**Transverse speed of sound, band gap and entropy at 298 K of crystals of space group R-3**

Collected below are 9 crystals of space group R-3 and their transverse speed of sound, band gap and entropy at 298 K, each value the result of a PBEsol calculation in VASP 6.6.1.

```
crystal   transverse speed of sound (km/s)  band gap (eV)  entropy at 298 K (J/(K·mol of atoms))
AlGaF6                               3.705           6.12                                     19
CaSnB2O6                             3.811           3.92                                     15
MgSnB2O6                             4.330           3.84                                     13
SrSnB2O6                             3.328           3.82                                     17
CaTiO3                               4.093           3.68                                     18
ZrCdO3                               2.689           3.12                                     22
MgSiSe3                              2.636           0.72                                     31
Pd2PtTe6                             1.922           0.00                                     41
Pd3PtAs8                             2.793           0.00                                     30
```

Looking at entropy at 298 K alone, Pd2PtTe6 leads with 41 J/(K·mol of atoms), and MgSnB2O6 trails with 13 J/(K·mol of atoms). As a rule, the entropy at 298 K falls as the transverse speed of sound rises in this table. Not every pair fits. With a transverse speed of sound of 3.705 km/s, AlGaF6 is ahead of SrSnB2O6 at 3.328 km/s, but its entropy at 298 K of 19 J/(K·mol of atoms) is higher than the 17 J/(K·mol of atoms) of SrSnB2O6. Among the 5 crystals that contain oxygen, the mean entropy at 298 K is 17 J/(K·mol of atoms). For all the others it is 30 J/(K·mol of atoms). Consider MgSnB2O6 13 J/(K·mol of atoms), CaSnB2O6 15 J/(K·mol of atoms), SrSnB2O6 17 J/(K·mol of atoms). Each step replaces one element by the one below it in the periodic table, and each step raises the entropy at 298 K.